Each row is one of 9 point defects in crystals that contain mercury. The columns hold distance to the site's neighbours and change in volume per atom. The values come from r2SCAN calculations run in the unnamed plane-wave code.

```
crystal        crystal structure                      defect  mean distance to neighbours (Å)  change in volume (%)
HgTe                 zinc blende                     6.25% I                             3.20                   2.1
Mg2Zn2HgSe5                I-4m2   I-doped, cell of 50 atoms                             2.93                   2.2
Mg2ZnCd2HgTe6                 C2  In-doped, cell of 36 atoms                             2.88                   1.0
HgS                  zinc blende                    6.25% Pb                             2.81                   1.9
Ga2HgSe4                     I-4                      25% Bi                             2.78                   8.1
Cu2HgSiTe4                 I-42m  Ag-doped, cell of 32 atoms                             2.74                   1.5
ZnHgS2                      P3m1  As-doped, cell of 36 atoms                             2.49                   0.6
GaCuHg2S4                    I-4  Al-doped, cell of 32 atoms                             2.31                  -0.6
CaHgGeSe3                    P-6  Al-doped, cell of 36 atoms                             2.29                  -2.0
```

The change in volume per atom ranges from -2.0 % for Al-doped CaHgGeSe3 to 8.1 % for Ga2HgSe4 with 25% Bi. Crystals with a larger distance to the site's neighbours mostly have a larger change in volume per atom as well. Compare HgTe with 6.25% I with Ga2HgSe4 with 25% Bi. The distance to the site's neighbours of HgTe with 6.25% I, 3.20 Å, is larger than the 2.78 Å of Ga2HgSe4 with 25% Bi. The change in volume per atom of HgTe with 6.25% I, 2.1 %, is smaller than the 8.1 % of Ga2HgSe4 with 25% Bi. This goes against the tendency.